The table below lists 9 crystals that contain calcium with their Young's modulus, bulk modulus and mean nearest-neighbour distance, all calculated with MACE-MPA-0 in MACE. These results do not establish that all the crystals can be made, and some of them have only been described on paper.

\begin{tabular}{lrrrr}
\hline
crystal & structure & Young's modulus (GPa) & bulk modulus (GPa) & mean nearest-neighbour distance (Å) \\
\hline
CaPb3 & Cu3Au type & 39.2 & 35.62 & 3.50 \\
CaGa5 & F-43m & 21.1 & 40.70 & 2.94 \\
CaZn10Cd & P6/mmm & 49.1 & 54.39 & 2.70 \\
Sr3CaZn2N4 & Amm2 & 86.3 & 67.14 & 2.11 \\
CaAl8InCo2 & Cmmm & 97.0 & 78.19 & 2.53 \\
SrCaFe4As4 & Cmmm & 98.5 & 80.60 & 2.48 \\
CaMgO4 & P2\_1/c & 109.6 & 111.26 & 1.74 \\
CaZn5O6 & Cm & 79.7 & 112.01 & 2.02 \\
CaLa2NbO6 & P2\_1/c & 118.7 & 127.85 & 2.16 \\
\hline
\end{tabular}

There is a tendency for the Young's modulus to be higher where the bulk modulus is higher. CaZn5O6 has a higher bulk modulus than CaAl8InCo2 (112.01 GPa vs. 78.19 GPa), yet the Young's modulus of CaZn5O6 is lower: 79.7 GPa vs. 97.0 GPa. Split the table into the 3 crystals that contain oxygen and the others: the mean bulk modulus is 117.04 GPa for the first group and 59.44 GPa for the second. The bulk modulus ranges from 35.62 GPa for CaPb3 up to 127.85 GPa for CaLa2NbO6.